**Silicon vacancies and their calculated maximum shift of a host atom and outward shift of the neighbours**

For 17 silicon vacancies, the maximum shift of a host atom and outward shift of the neighbours were computed at the LDA level with CP2K. The results are collected in the table.

| crystal | crystal structure | defect | max. shift of a host atom (Å) | mean outward shift of neighbours (Å) |
|---|---|---|---|---|
| CoSi2 | fluorite | Si vacancy, cell of 23 atoms | 0.0 | -0.01 |
| SnGeSiC | P3m1 | Si vacancy (next to 1 C), cell of 31 atoms | 0.1 | 0.15 |
| Si3Ge | Pmn2_1 | Si vacancy (next to 1 Ge and 3 Si), cell of 31 atoms | 0.2 | -0.16 |
| Si3Ge5 | Pmm2 | Si vacancy (next to 3 Ge and 1 Si), +0.75% biaxial strain in the (100) plane, cell of 31 atoms | 0.2 | -0.13 |
| Si4Ge3Sn | Pmm2 | Si vacancy (site 1 of 4), cell of 31 atoms | 0.3 | -0.22 |
| SiC | P6_3mc | Si vacancy (site 2 of 2), cell of 31 atoms | 0.3 | 0.25 |
| SiGe | Cm | Si vacancy (site 6 of 6), cell of 35 atoms | 0.3 | -0.18 |
| Si2Ge3Sn | I-4m2 | Si vacancy, +1% biaxial strain in the (001) plane, cell of 53 atoms | 0.3 | -0.20 |
| Si2Ge | P3m1 | Si vacancy (site 3 of 8), cell of 35 atoms | 0.4 | -0.33 |
| Si2GeSn | Pmm2 | Si vacancy (next to 2 Ge and 2 Si), +1.5% biaxial strain in the (001) plane, cell of 31 atoms | 0.4 | -0.22 |
| SiGe3 | P6_3mc | Si vacancy, cell of 31 atoms | 0.5 | -0.20 |
| Si5Ge3SnC3 | Cm | Si vacancy (site 1 of 5), cell of 23 atoms | 0.9 | 0.18 |
| Si14GeSn | Cm | Si vacancy (site 5 of 10), cell of 31 atoms | 1.1 | -0.36 |
| Si5Ge2SnC4 | Cm | Si vacancy (site 2 of 5), cell of 23 atoms | 1.9 | -0.46 |
| Si3Sn | P-4m2 | Si vacancy (next to 2 Si and 2 Sn), cell of 31 atoms | 1.9 | -0.46 |
| Si11Ge3 | R3m | Si vacancy (site 5 of 11), cell of 41 atoms | 2.0 | -0.54 |
| Si6Ge5Sn | Cm | Si vacancy (site 4 of 6), cell of 23 atoms | 2.1 | -0.57 |

The outward shift of the neighbours ranges from -0.57 Å for the Si vacancy in Si6Ge5Sn to 0.25 Å for the Si vacancy in SiC. Crystals with a larger maximum shift of a host atom tend to have a smaller outward shift of the neighbours. An exception is formed by the Si vacancy in Si5Ge3SnC3 and the Si vacancy in Si4Ge3Sn: the maximum shift of a host atom of the Si vacancy in Si5Ge3SnC3 (0.9 Å) is larger than that of the Si vacancy in Si4Ge3Sn (0.3 Å), yet its outward shift of the neighbours (0.18 Å) is larger than that of the Si vacancy in Si4Ge3Sn (-0.22 Å). Also inconsistent with the tendency are the values for the Si vacancy in SiC and the Si vacancy in CoSi2. The outward shift of the neighbours of the Si vacancy in SiC is larger (0.25 Å against -0.01 Å), even though the Si vacancy in SiC has the larger maximum shift of a host atom (0.3 Å against 0.0 Å). The 4 crystals that contain carbon have a mean outward shift of the neighbours of 0.03 Å, the others one of -0.28 Å.